Take 6 crystals of space group Fm-3m. Their effective electron mass and minimum direct gap were worked out with PBE+rVV10L in VASP 6.6.1, and that is what the table shows. Before any of this, the structures had been relaxed with a different method, r2SCAN. Unlike the other columns, the mean atomic mass follows from the formula alone.

```
crystal    mean atomic mass (u)  electron mass (mₑ)  minimum direct gap (eV)
ZrHfPb2O6                  78.0               0.269                     2.39
Ca2ZrHfO6                  44.6               0.513                     3.49
K2NaAsCl6                  38.9               0.531                     3.27
Ag2SnBr6                   90.4               0.481                     0.71
Ba2ZrHfO6                  64.0               0.493                     3.38
Sr2ZrHfO6                  54.1               0.491                     3.52
```

K2NaAsCl6 comes out with the largest effective electron mass in the table, 0.531 mₑ, while ZrHfPb2O6 has the smallest, 0.269 mₑ. Looking across the table, a larger effective electron mass tends to come with a lower mean atomic mass. The tendency does not hold for every pair. Ag2SnBr6 has the larger effective electron mass (0.481 mₑ against 0.269 mₑ for ZrHfPb2O6), yet its mean atomic mass of 90.4 u is higher than that of ZrHfPb2O6, at 78.0 u. For Ca2ZrHfO6 0.513 mₑ, Sr2ZrHfO6 0.491 mₑ, Ba2ZrHfO6 0.493 mₑ, where one element moves down a group and nothing else changes, the effective electron mass is not monotonic.